### Lattice parameter a, Debye temperature and shear modulus of crystals of the CsCl type: calculated values

Below are calculated values of lattice parameter a, Debye temperature and shear modulus for 8 crystals of the CsCl type. All calculations used PET-OMat-S in UPET 0.3.1.

```
crystal   a (Å)  elastic Debye temperature (K)  shear modulus (GPa)
TiRu     3.0808                         485.61                  108
LiMg     3.4228                         422.90                   16
ScRh     3.2322                         391.14                   66
ZrRu     3.2708                         381.58                   81
GdZn     3.6103                         225.70                   30
HfRu     3.2423                         347.05                   99
ScCu     3.2505                         341.44                   37
YHg      3.7253                         189.18                   26
```

The extremes of Debye temperature are 485.61 K for TiRu and 189.18 K for YHg. Sorting by lattice parameter a shows a tendency: a larger lattice parameter a is usually paired with a lower Debye temperature. One exception is LiMg against HfRu: LiMg has the larger lattice parameter a (3.4228 Å against 3.2423 Å), yet its Debye temperature is higher (422.90 K against 347.05 K). Averaged over the 3 crystals that contain ruthenium, the Debye temperature is 404.75 K. Over the remaining crystals it is 314.07 K.